The following table gives mean nearest-neighbour distance, ionisation energy and band gap for each of 13 films that contain carbon, as calculated at the PBEsol level in VASP 6.6.1.

```
crystal         crystal structure                     film  mean nearest-neighbour distance (Å)  ionisation energy (eV)  band gap (eV)
Si2CN4(100)                  Aea2                    8.3 Å                               1.4781                   6.550            3.6
MgCd2C3N6(010)               C2/m                   15.5 Å                               1.4875                   4.955            2.3
RbC2N3(100)                     –    9 Å, N at the surface                               1.4876                   6.269            4.5
CaC2(010)                    C2/c                    6.1 Å                               1.6603                   4.888            1.7
CsCNO(010)                   Pnma                    9.6 Å                               1.6754                   5.547            4.4
GaB3P4C8(110)                   –  11 Å, Ga at the surface                               1.6791                   4.886            0.2
NaC(110)                 I4_1/acd                    4.7 Å                               1.8742                   4.649            3.8
TaSiC2(11-20)                 R3m                    6.4 Å                               1.8858                   4.313            0.2
ZrSiC2(11-20)                 R3m                    9.9 Å                               1.9330                   3.659            0.8
Si3C(11-20)                  P3m1                    6.8 Å                               1.9737                   4.726            0.0
CdSiCS(11-20)                P3m1                   10.0 Å                               2.0351                   4.836            0.8
Rb4PdPtC4(010)               C2/m                   10.7 Å                               2.0760                   2.254            1.0
LaLuCO(11-20)                 R3m                    7.1 Å                               2.2259                   2.703            0.7
```

The highest ionisation energy in the table belongs to Si2CN4(100), at 6.550 eV, and the lowest to Rb4PdPtC4(010), at 2.254 eV. When the crystals are compared pairwise, the one with the higher ionisation energy mostly has the smaller mean nearest-neighbour distance. Not every pair follows the rule. For CdSiCS(11-20) the ionisation energy is 4.836 eV and for TaSiC2(11-20) it is 4.313 eV, yet the mean nearest-neighbour distance of CdSiCS(11-20) (2.0351 Å) is larger than that of TaSiC2(11-20) (1.8858 Å). The ionisation energy is almost equal for GaB3P4C8(110) (4.886 eV) and CdSiCS(11-20) (4.836 eV), whereas the mean nearest-neighbour distance is 1.6791 Å for the former and 2.0351 Å for the latter.